### Calculated volume per atom and density for crystals of space group Fm-3m that contain sulfur

We calculated volume per atom and density for 17 crystals of space group Fm-3m that contain sulfur. The method was PET-OMat-S, and the program was UPET. No calculation was needed for the mean atomic mass. The formula gives it.

\begin{tabular}{lrrr}
\hline
crystal & mean atomic mass (u) & volume per atom (Å³) & density (g/cm³) \\
\hline
LaMgNi2S6 & 47.30 & 18.4 & 4.3 \\
Ba2TaBiS6 & 85.70 & 27.1 & 5.2 \\
CaLaNi2S6 & 48.87 & 18.7 & 4.3 \\
Ba2SbAsS6 & 66.37 & 25.0 & 4.4 \\
LaNi2PbS6 & 65.59 & 19.0 & 5.7 \\
Zn3WS6 & 57.23 & 21.5 & 4.4 \\
FeCo8S8 & 46.11 & 13.9 & 5.5 \\
Ba2BiSbS6 & 79.78 & 27.7 & 4.8 \\
La2MnNiS6 & 58.38 & 19.4 & 5.0 \\
Sr2NiWS6 & 61.01 & 20.9 & 4.8 \\
Co9S8 & 46.29 & 14.0 & 5.5 \\
BaLaNi2S6 & 58.60 & 19.5 & 5.0 \\
Sr2FeSO6 & 35.91 & 11.3 & 5.3 \\
WPb3S6 & 99.78 & 26.2 & 6.3 \\
SrLaNi2S6 & 53.63 & 19.0 & 4.7 \\
Ba3WS6 & 78.82 & 29.6 & 4.4 \\
Sr2ZnWS6 & 61.68 & 22.4 & 4.6 \\
\hline
\end{tabular}

The largest volume per atom belongs to Ba3WS6. The smallest belongs to Sr2FeSO6. As a tendency, a higher mean atomic mass goes with a larger volume per atom.

The tendency does not hold for LaNi2PbS6 and Zn3WS6. LaNi2PbS6 has a higher mean atomic mass (65.59 u vs. 57.23 u). Its volume per atom is nonetheless smaller (19.0 Å³ vs. 21.5 Å³). In the series CaLaNi2S6 18.7 Å³, SrLaNi2S6 19.0 Å³, BaLaNi2S6 19.5 Å³, one element moves down a group. The volume per atom rises at each step.